**Crystals that contain iron and their densities of states near the Fermi level**

For 11 crystals that contain iron, the densities of states near the Fermi level given below were obtained from AM05 calculations carried out in VASP 6.6.1. The crystal structures used here had previously been relaxed with PBE. Unlike the other columns, the mean atomic mass is determined by the formula alone and was not calculated.

| crystal | DOS within 0.2 eV of the Fermi level (states/eV per atom) | mean atomic mass (u) |
|---|---|---|
| MnFeO2 (I4_1/amd) | 0.72 | 36 |
| Cr2FeAuO4 (C2/m) | 0.48 | 53 |
| ScFeGe (P-62m) | 1.07 | 58 |
| CrFeAs (P-62m) | 1.12 | 61 |
| Fe2Co2NiPd (P4/mmm) | 0.98 | 66 |
| Fe5CoRh4 (P4/m) | 0.95 | 75 |
| Fe5CuRh4 (P4/m) | 0.99 | 75 |
| Fe4Ni2Pt (R-3m) | 1.19 | 77 |
| Fe5Rh4Ir (P4/m) | 1.03 | 88 |
| FeTe2 (Pnnm) | 0.15 | 104 |
| FeReAs (P-62m) | 0.75 | 106 |

No clear relation between density of states near the Fermi level and mean atomic mass is apparent in this table.